We run HSE06@PBE calculations in GPAW 26.7.0 on 15 films with (11-20) faces that contain selenium and collect their electron affinity, ionisation energy and band gap in the table below. Before these calculations, we relax the crystal structures with a different method, PBE.

```
crystal            crystal structure    film  electron affinity (eV)  ionisation energy (eV)  band gap (eV)
Ca3Se2S(11-20)                 P-6m2   6.1 Å                    2.29                   5.118           2.83
ZnBeSe2(11-20)                  P3m1   3.9 Å                    2.67                   6.929           4.25
NaSbSeS(11-20)                   R3m   8.1 Å                    2.84                   4.901           2.06
CdPbSeS(11-20)                   R3m   8.3 Å                    3.34                   5.446           2.10
Pb3TeSeS(11-20)                 P3m1   8.9 Å                    3.44                   5.162           1.73
Zn2SeS(11-20)                   P3m1   9.9 Å                    3.49                   6.606           3.12
MgHg2SeS2(11-20)                P3m1   4.3 Å                    3.50                   6.617           3.11
MgPbSeS(11-20)                   R3m   6.1 Å                    3.60                   5.001           1.40
MgCd2SeS2(11-20)                P3m1   6.3 Å                    3.73                   6.633           2.90
NaBiSeS(11-20)                   R3m   6.2 Å                    3.79                   5.183           1.39
Zn2CdSe3(11-20)                 P3m1   8.3 Å                    3.92                   6.384           2.46
Ge2SnTe2Se(11-20)               P3m1   8.5 Å                    3.93                   5.005           1.08
Cd2TeSe(11-20)                   R3m   9.1 Å                    4.03                   5.971           1.95
Cd4SeS3(11-20)                  P3m1  10.6 Å                    4.19                   6.525           2.34
ZnCdSe2(11-20)                   R3m  16.8 Å                    4.30                   6.242           1.94
```

- If we scan the band gap column, ZnBeSe2(11-20) comes out on top and Ge2SnTe2Se(11-20) ends up at the bottom.
- When the band gap goes up, the ionisation energy mostly goes up with it.
- Ca3Se2S(11-20) breaks this: its band gap is 2.83 eV against 1.94 eV for ZnCdSe2(11-20), so it has the larger band gap, yet its ionisation energy of 5.118 eV is lower than the 6.242 eV of ZnCdSe2(11-20).
- Averaging the band gap over the 3 crystals that contain tellurium gives 1.59 eV. Over the remaining crystals it gives 2.49 eV.